The table below lists the density and volume per atom of 7 crystals that contain gold, which I calculated with PBE in VASP. The mean atomic mass is taken from the formula, so it is not a calculated result like the rest of the table.

```
crystal             density (g/cm³)  mean atomic mass (u)  volume per atom (Å³)
AuPt4 (R-3m)                   20.2                195.46                  16.0
Au3W (Fm-3m)                   18.6                193.69                  17.3
Ag2AuBi (F-43m)                12.2                155.42                  21.2
LiAu3 (Cu3Au type)             14.9                149.46                  16.7
BaAu4P2 (R-3m)                 10.9                141.02                  21.5
LaAlGaAu3 (P2/m)               11.2                137.75                  20.4
Au2SbAsO8 (C2)                  5.6                 59.88                  17.8
```

Where the density is higher, the volume per atom is mostly smaller. I would point to Ag2AuBi and Au2SbAsO8 as a case that goes against this. Although Ag2AuBi has the higher density (12.2 g/cm³, compared with 5.6 g/cm³), its volume per atom (21.2 Å³) is larger than that of Au2SbAsO8 (17.8 Å³).

For Ag2AuBi the volume per atom is larger than for Au2SbAsO8, yet the density is higher. I attribute this to the heavier atoms of Ag2AuBi: 155.42 u on average, compared with 59.88 u. At one end of the range in volume per atom stands BaAu4P2 with 21.5 Å³, at the other AuPt4 with 16.0 Å³.